In this experiment 14 point defects in crystals that contain silicon were calculated with SevenNet-0+D3(BJ) in SevenNet 0.13.0, and their change in volume per atom, distance to the site's neighbours and substitution energy are set out below.

```
crystal    crystal structure                      defect  change in volume (%)  mean distance to neighbours (Å)  substitution energy (eV)
WMoSi4                    P2   V-doped, cell of 36 atoms                  −0.5                           2.5632                     −0.32
SiSn             zinc blende  Ga-doped, cell of 32 atoms                  −1.7                           2.4339                     −0.20
ZrSiTe                P4/nmm   P-doped, cell of 48 atoms                  −1.2                           2.6073                      0.16
SiGe4Sn                 P3m1   N-doped, cell of 36 atoms                  −3.4                           2.0571                      1.13
SiS2                  P2_1/c   B-doped, cell of 36 atoms                  −1.9                           1.9440                      1.21
HfSiC2                  P3m1  Ga-doped, cell of 32 atoms                   1.4                           2.0503                      2.06
In2Si2O7                C2/m  Te-doped, cell of 55 atoms                   0.4                           2.2192                      2.76
Si5GeN8                   Pm   S-doped, cell of 42 atoms                   2.9                           2.1137                      2.96
Hf2SiGeO8                I-4  Ta-doped, cell of 24 atoms                  −0.2                           2.1662                      3.10
Si3N4                 P6_3/m   S-doped, cell of 28 atoms                   4.5                           2.1102                      3.29
Si3Ge3N8                  Pm   C-doped, cell of 28 atoms                   1.4                           1.7619                      3.31
ZnCdSiO4          I2_12_12_1   P-doped, cell of 28 atoms                   3.3                           2.2186                      4.50
ScNbSi2O8              I-4m2  Ga-doped, cell of 36 atoms                   2.3                           1.8077                      4.65
TiSi2O6                   C2   P-doped, cell of 36 atoms                   4.3                           2.2549                      5.72
```

The change in volume per atom ranges from −3.4 % for N-doped SiGe4Sn to 4.5 % for S-doped Si3N4. On the whole, the substitution energy is higher where the change in volume per atom is larger.

The tendency fails for V-doped WMoSi4 relative to N-doped SiGe4Sn: the change in volume per atom is larger for V-doped WMoSi4 (−0.5 %, as against −3.4 %), whereas the substitution energy is lower (−0.32 eV, as against 1.13 eV). For the 3 crystals that contain nitrogen, the mean change in volume per atom comes to 2.9 %. The remaining crystals average 0.3 %.